## Computed Fermi velocities of selected crystals that contain selenium

The Fermi velocities of 11 crystals that contain selenium were computed with VASP 6.6.1, using r2SCAN, and are shown in the following table. We took the crystal structures from an earlier relaxation with rev-vdW-DF2. The mean atomic mass in the table is not a result of the calculations. It follows directly from the formula.

| crystal | mean atomic mass (u) | mean Fermi velocity (×10⁵ m/s) |
|---|---|---|
| AlCuSe2 (Amm2) | 62.1 | 8.6 |
| MnFeSe2 (P-4m2) | 67.2 | 4.0 |
| NiSe (NiAs type) | 68.8 | 4.1 |
| CrSe2 (CdI2 type) | 70.0 | 4.8 |
| GeSe2 (CdI2 type) | 76.9 | 3.0 |
| Cr2TeSe (P4mm) | 77.6 | 3.1 |
| Mn2TeSe (P4mm) | 79.1 | 2.9 |
| Fe2TeSe (P4mm) | 79.6 | 3.5 |
| Sn2TeSe (P4mm) | 111.0 | 6.3 |
| PtTeSe (P3m1) | 133.9 | 5.1 |
| PbSe (CsCl type) | 143.1 | 4.5 |

For this set of crystals, the Fermi velocity and the mean atomic mass appear to vary independently of each other.